For 6 point defects in crystals that contain aluminium, the following table gives the change in volume per atom, distance to the site's neighbours and maximum gap near the Fermi level. These values come from calculations with r2SCAN, carried out in GPAW.

```
crystal    crystal structure                      defect  change in volume (%)  mean distance to neighbours (Å)  max. gap near the Fermi level (eV)
TaAlO4                  Pbcn                    6.25% Cl                  4.58                            2.380                                3.76
Al4BSbAs4                 Cm                    12.5% Zn                 -0.85                            2.434                                0.46
GaAlAs2                 P3m1  Zn-doped, cell of 36 atoms                 -0.20                            2.446                                1.19
AlAs                wurtzite                      25% Zn                 -0.76                            2.469                                1.39
AlP              zinc blende  Se-doped, cell of 54 atoms                  0.16                            2.523                                1.95
InAlSb2                 P3m1                      25% Zn                 -3.22                            2.633                                0.80
```

Crystals with a larger change in volume per atom tend to have a larger maximum gap near the Fermi level as well, although this is a tendency rather than a strict rule. Compare Al4BSbAs4 with 12.5% Zn with InAlSb2 with 25% Zn: Al4BSbAs4 with 12.5% Zn has the larger change in volume per atom, -0.85 % against -3.22 %, while its maximum gap near the Fermi level of 0.46 eV is smaller than the 0.80 eV of InAlSb2 with 25% Zn. The change in volume per atom ranges from -3.22 % for InAlSb2 with 25% Zn up to 4.58 % for TaAlO4 with 6.25% Cl, so these two crystals mark the smallest and the largest change in volume per atom in the table.